The following values are calculated, not measured: maximum atomic spin moment and band gap on the k-point mesh for 14 crystals of space group C2 that contain oxygen, obtained with r2SCAN in VASP 6.6.1. Structural relaxation was carried out separately, with PBE+U, prior to these calculations. Zero stands for any gap under 0.1 eV.

| crystal | max. spin moment of an atom (μB) | gap on the k-point mesh (eV) |
|---|---|---|
| V2Ni2O3F9 | 1.8 | 0.4 |
| VCrCo2O6 | 2.8 | 0.5 |
| CrAg5Si2O8 | 2.9 | 0.4 |
| CaCo3Ge4O12 | 2.7 | 1.1 |
| Sr2Ca2Fe9O17 | 4.1 | 0.0 |
| V2NiCuO7 | 1.7 | 1.1 |
| MnCr5O12 | 4.0 | 0.0 |
| Sr3CaMn4O12 | 2.9 | 0.2 |
| Mn2Cu3PdO6 | 3.8 | 0.0 |
| Sr3Ti4Cr2O15 | 2.1 | 0.5 |
| NbFe3Co2O8 | 3.9 | 0.0 |
| Li5Fe7O12 | 4.0 | 0.0 |
| ZnNiTe3O8 | 1.7 | 2.6 |
| BaMn2Sb2O7 | 3.6 | 0.9 |

- Averaged over the 3 crystals that contain nickel, the maximum atomic spin moment is 1.7 μB. For the rest of the table the mean is 3.3 μB.
- The band gap on the k-point mesh and the maximum atomic spin moment broadly move in opposite directions. Crystals with a larger band gap on the k-point mesh mostly have a smaller maximum atomic spin moment.
- Compare BaMn2Sb2O7 with V2Ni2O3F9. The band gap on the k-point mesh is 0.9 eV for BaMn2Sb2O7 and 0.4 eV for V2Ni2O3F9, so it is larger for BaMn2Sb2O7, yet the maximum atomic spin moment of BaMn2Sb2O7, 3.6 μB, is larger than the 1.8 μB of V2Ni2O3F9.